With WC in SIESTA 5.4.2, the density and mean nearest-neighbour distance were calculated for 11 crystals of space group P3m1. The table collects the results.

| crystal | density (g/cm³) | mean nearest-neighbour distance (Å) |
|---|---|---|
| CdHg2Te3 | 7.02 | 2.839 |
| MgCdTe2 | 4.75 | 2.809 |
| Mg4ZnHgAs4 | 5.31 | 2.676 |
| GaAlSb2 | 4.81 | 2.669 |
| InNi2AgSb | 9.04 | 2.602 |
| InNi2AuSb | 10.78 | 2.591 |
| InNi2CuSb | 8.77 | 2.527 |
| AlGa2SbAs2 | 4.78 | 2.504 |
| CrMo7N8 | 8.89 | 2.109 |
| NbVC | 6.99 | 2.083 |
| MgSiN2 | 3.03 | 1.794 |

At the top end of the density range stands InNi2AuSb with 10.78 g/cm³. The bottom end is MgSiN2 with 3.03 g/cm³. In this table, density and mean nearest-neighbour distance show no clear relation. The 3 crystals that contain indium have a mean density of 9.53 g/cm³. For the others, the mean is 5.70 g/cm³. With density values of 7.02 g/cm³ and 6.99 g/cm³, CdHg2Te3 and NbVC are almost alike in this respect. Their mean nearest-neighbour distance, however, differs clearly, at 2.839 Å and 2.083 Å. A single element is replaced by the next heavier one from the same group in this series, and the density grows each time: InNi2CuSb 8.77 g/cm³, InNi2AgSb 9.04 g/cm³, InNi2AuSb 10.78 g/cm³.